Band gap, electron affinity and surface energy for a set of films with (001) faces

For 18 films with (001) faces, we calculated band gap, electron affinity and surface energy with PBE, using VASP 6.6.1. The results are given in the following table.

```
crystal       crystal structure    film  band gap (eV)  electron affinity (eV)  surface energy (J/m²)
Al4GeO8(001)               C2/m   7.6 Å          1.686                    4.90                    1.3
TiO2(001)              I4_1/amd  19.4 Å          1.402                    4.84                    1.0
MgGeO3(001)                C2/m  17.8 Å          2.488                    4.70                    0.9
GaSb(001)                  Pa-3   7.5 Å          0.354                    4.02                    0.3
ZrTiO4(001)                P2/c  10.3 Å          2.318                    3.86                    0.9
ZnS2(001)                  Pa-3  12.0 Å          1.388                    3.78                    0.2
NaTmO2(001)            I4_1/amd  10.3 Å          0.294                    3.58                    0.6
TlI(001)              rock salt  14.2 Å          2.512                    2.86                    0.1
MgTiN2(001)                Pnma   7.1 Å          1.591                    2.77                    1.4
NaBiO2(001)                C2/c   9.6 Å          1.917                    2.62                    0.3
BaI2(001)                  Pnma  10.8 Å          4.109                    2.52                    0.0
BaWO4(001)               I4_1/a   9.7 Å          4.494                    2.45                    0.3
SnF2(001)              P4_12_12  10.6 Å          3.255                    2.35                    0.1
TlCl(001)             rock salt   6.5 Å          3.426                    2.23                    0.0
MgH2(001)                rutile   9.0 Å          3.414                    2.07                    0.7
LiH(001)              rock salt  16.1 Å          2.373                    1.72                    0.3
Rb5H4Cl(001)             I4/mmm   9.3 Å          2.627                    0.91                    0.1
Na3HF2(001)                C2/m   6.3 Å          4.043                    0.76                    0.4
```

When the crystals are compared pairwise, the one with the larger band gap mostly has the smaller electron affinity. Not every pair follows the rule. For Al4GeO8(001) the band gap is 1.686 eV and for NaTmO2(001) it is 0.294 eV, yet the electron affinity of Al4GeO8(001) (4.90 eV) is larger than that of NaTmO2(001) (3.58 eV). The band gap is almost equal for BaI2(001) (4.109 eV) and Na3HF2(001) (4.043 eV), whereas the electron affinity is 2.52 eV for the former and 0.76 eV for the latter. The 4 crystals that contain hydrogen have a mean electron affinity of 1.36 eV, the others one of 3.39 eV. At the upper end of the electron affinity column stands Al4GeO8(001) with 4.90 eV. At the lower end stands Na3HF2(001) with 0.76 eV.